A comparison of volume per atom, formation energy, maximum atomic spin moment and density in crystals that contain oxygen

This section looks at 7 crystals that contain oxygen. For each of them, the volume per atom, formation energy, maximum atomic spin moment and density were calculated with PBEsol, using VASP 6.6.1.

```
crystal,volume per atom (Å³),formation energy (eV/atom),max. spin moment of an atom (μB),density (g/cm³)
CdCu2O3 (P3m1),12.6,-0.60,0.2,6.333
VSbSe2O2 (Cmmm),17.0,-0.99,0.2,5.892
Sr2Cu3Br2O4 (I4/mmm),18.0,-1.52,0.5,4.937
Cu2As2O7 (C2/m),12.4,-0.96,0.6,4.716
Li4NiRu3O8 (R-3m),9.0,-1.34,1.5,5.982
LiMn2O4 (spinel),9.3,-1.95,2.4,4.598
ScFeO3 (P4mm),12.0,-2.12,3.8,4.129
```

The volume per atom and the maximum atomic spin moment tend to move in opposite directions, so a larger volume per atom usually comes with a smaller maximum atomic spin moment. ScFeO3 and Li4NiRu3O8 go against this tendency. ScFeO3 has the larger volume per atom of the two (12.0 Å³ against 9.0 Å³), but its maximum atomic spin moment (3.8 μB) is larger than that of Li4NiRu3O8 (1.5 μB). Among these crystals, the volume per atom is largest for Sr2Cu3Br2O4 (18.0 Å³) and smallest for Li4NiRu3O8 (9.0 Å³).